The bulk modulus, minimum optical phonon frequency, Poisson's ratio and longitudinal speed of sound of the 6 crystals that contain titanium in the following table are calculated values, obtained with SevenNet-l3i5 as implemented in SevenNet.

| crystal | structure | bulk modulus (GPa) | min. optical phonon at Γ (cm⁻¹) | Poisson's ratio | longitudinal speed of sound (km/s) |
|---|---|---|---|---|---|
| Ti3GaN2 | P6_3/mmc | 215.7 | 62.6 | 0.3033 | 7.85 |
| ZrHfTi2N4 | C2/m | 249.2 | 120.5 | 0.2867 | 7.16 |
| Ti3Ru5 | Im-3m | 250.3 | 75.2 | 0.3757 | 6.07 |
| HfTiTa2N4 | P2/m | 291.7 | -87.2 | 0.3640 | 5.73 |
| Ba2TiPbO6 | Amm2 | 90.2 | 72.3 | 0.2370 | 4.95 |
| Sr2TiPbO6 | P4mm | 57.5 | 55.0 | 0.2819 | 4.08 |

At one end of the range stands HfTiTa2N4, whose bulk modulus of 291.7 GPa is the highest in the table, and at the other end Sr2TiPbO6, with 57.5 GPa. In general, a higher bulk modulus goes along with a higher Poisson's ratio in this set. The tendency does not hold for every pair. ZrHfTi2N4 has the higher bulk modulus (249.2 GPa against 215.7 GPa for Ti3GaN2), yet its Poisson's ratio of 0.2867 is lower than that of Ti3GaN2, at 0.3033. In the phonon table, negative frequencies stand for imaginary modes, and their presence means that the structure is not stable in the form given here. These results say nothing about whether each of the crystals can be made, and several exist only on paper.